# Computed Poisson's ratio, elastic constant C13 and formation energy, crystals of space group P4/mmm that contain ruthenium

Scope: 13 crystals of space group P4/mmm that contain ruthenium. Quantities: Poisson's ratio, elastic constant C13 and formation energy. Method: PET-OMAD-S, run in UPET 0.3.1.

| crystal | Poisson's ratio | C13 (GPa) | formation energy (eV/atom) |
|---|---|---|---|
| TiRu5W4 | 0.32 | 219.91 | −0.04 |
| TaNbRu6 | 0.31 | 226.52 | −0.16 |
| TaNb2Ru3 | 0.38 | 207.71 | −0.22 |
| TaNbRu2 | 0.36 | 189.04 | −0.26 |
| Ta2NbRu3 | 0.37 | 209.37 | −0.27 |
| TiNb2Ru3 | 0.37 | 201.71 | −0.37 |
| Be2PtRu | 0.30 | 143.58 | −0.49 |
| Ti5Ru4W | 0.31 | 120.26 | −0.59 |
| TaAlRu2 | 0.27 | 139.89 | −0.66 |
| ScHfRu2 | 0.30 | 86.40 | −0.69 |
| TiAl2Ru3 | 0.29 | 136.30 | −0.71 |
| TiNbAl2Ru4 | 0.28 | 133.01 | −0.72 |
| Ti2Al2RhRu3 | 0.28 | 122.81 | −0.78 |

Crystals with a higher elastic constant C13 mostly have a higher formation energy as well. Compare TiAl2Ru3 and Ti5Ru4W. The elastic constant C13 is 136.30 GPa for TiAl2Ru3 and 120.26 GPa for Ti5Ru4W, and the formation energy is −0.71 eV/atom for TiAl2Ru3 and −0.59 eV/atom for Ti5Ru4W. The crystal with the higher elastic constant C13 thus has the lower formation energy, against the tendency.

Another deviation occurs between TiNbAl2Ru4 and ScHfRu2. The elastic constant C13 is higher for TiNbAl2Ru4 (133.01 GPa) than for ScHfRu2 (86.40 GPa), whereas the formation energy is lower for TiNbAl2Ru4 (−0.72 eV/atom) than for ScHfRu2 (−0.69 eV/atom). TiRu5W4 has the highest formation energy in the table, −0.04 eV/atom, and Ti2Al2RhRu3 the lowest, −0.78 eV/atom. Averaged over the 4 crystals that contain aluminium, the formation energy is −0.72 eV/atom. Over the remaining crystals it is −0.34 eV/atom.